Here I report calculated substitution energy and change in volume per atom for 14 point defects in crystals that contain nitrogen. All values come from r2SCAN+SOC calculations carried out in the unnamed code.

| crystal | crystal structure | defect | substitution energy (eV) | change in volume (%) |
|---|---|---|---|---|
| Ti2InN | P6_3/mmc | Ga-doped, cell of 32 atoms | −0.3 | −1.216 |
| Zr2NbC2N | P-3m1 | Ta-doped, cell of 24 atoms | −0.1 | −0.176 |
| MoN | P6_3mc | Re-doped, cell of 32 atoms | 1.5 | −0.127 |
| Al4PN3 | P3m1 | Ge-doped, cell of 32 atoms | 1.8 | −0.080 |
| NbN | WC type | Sc-doped, cell of 36 atoms | 0.0 | 0.099 |
| InN | wurtzite | Hf-doped, cell of 36 atoms | −3.6 | 0.274 |
| Ti5Ge3N | P6_3/mcm | C-doped, cell of 36 atoms | 1.8 | 0.436 |
| ScN | rock salt | Cd-doped, cell of 54 atoms | 6.6 | 0.640 |
| Sc3InN2 | P6_3/mmc | C-doped, cell of 36 atoms | 2.5 | 0.894 |
| HfN | rock salt | Sb-doped, cell of 54 atoms | 7.7 | 1.077 |
| WN | WC type | Cd-doped, cell of 36 atoms | 0.4 | 1.948 |
| BN | wurtzite | Ga-doped, cell of 72 atoms | 4.6 | 2.312 |
| Zn2GeSnN4 | Pc | Sb-doped, cell of 32 atoms | 2.8 | 2.921 |
| TiN | rock salt | La-doped, cell of 54 atoms | 4.6 | 3.402 |

The change in volume per atom ranges from −1.216 % for Ga-doped Ti2InN to 3.402 % for La-doped TiN. A higher substitution energy mostly goes along with a larger change in volume per atom in this set.

An exception is found for Re-doped MoN and Hf-doped InN: the substitution energy of Re-doped MoN is higher (1.5 eV against −3.6 eV), yet its change in volume per atom is smaller (−0.127 % against 0.274 %). The tendency fails as well for Cd-doped ScN against Cd-doped WN: the substitution energy is higher for Cd-doped ScN (6.6 eV vs. 0.4 eV), but the change in volume per atom of Cd-doped ScN is smaller (0.640 % vs. 1.948 %). I find a mean change in volume per atom of −0.016 % for the 3 crystals that contain indium, and of 1.132 % for all others.